# Calculated density of states near the Fermi level and volume per atom for crystals that contain silver

For 17 crystals that contain silver I calculated the density of states near the Fermi level and volume per atom with PBEsol, using GPAW 26.7.0, and collected the results below. No calculation is behind the mean atomic mass. It is read off the formula.

```
crystal       structure  mean atomic mass (u)  DOS within 0.2 eV of the Fermi level (states/eV per atom)  volume per atom (Å³)
Co3Ag             P-6m2                    71                                                       0.98                 12.14
ZnNiAg            P-62m                    77                                                       0.43                 13.89
AgRh3            P4/mmm                   104                                                       1.03                 14.39
AgRu          CsCl type                   104                                                       1.44                 14.93
AgPd2Ge         Heusler                    98                                                       0.49                 15.08
InCuAgPd           P3m1                    98                                                       0.38                 16.20
TiAl2Ag            P3m1                    52                                                       0.91                 16.22
VAg3         Cu3Au type                    94                                                       0.71                 16.55
Li2AgSb         Heusler                    61                                                       0.29                 17.01
Ag2Au3Sn           C2/m                   154                                                       0.23                 17.99
Ag8S              F-43m                    99                                                       0.18                 19.37
LuYAgOs           F-43m                   140                                                       0.51                 19.93
NaAg2       cubic Laves                    80                                                       0.27                 20.14
YAg2             I4/mmm                   102                                                       0.41                 20.47
SrAg4BiP            R3m                   108                                                       0.20                 21.44
Ag3BiSe4           C2/m                   106                                                       0.38                 22.21
Cs2AgBiSb2        P-4m2                   138                                                       0.20                 37.82
```

AgRu has the highest density of states near the Fermi level in the table at 1.44 states/eV per atom, and Ag8S the lowest at 0.18 states/eV per atom. Crystals with a higher density of states near the Fermi level mostly have a smaller volume per atom, though not in every case.

Ag3BiSe4 and Ag8S go against this. Ag3BiSe4 has the higher density of states near the Fermi level of the two (0.38 states/eV per atom against 0.18 states/eV per atom), yet its volume per atom is larger: 22.21 Å³ against 19.37 Å³. The 3 crystals that contain bismuth have a mean density of states near the Fermi level of 0.26 states/eV per atom, the others one of 0.59 states/eV per atom.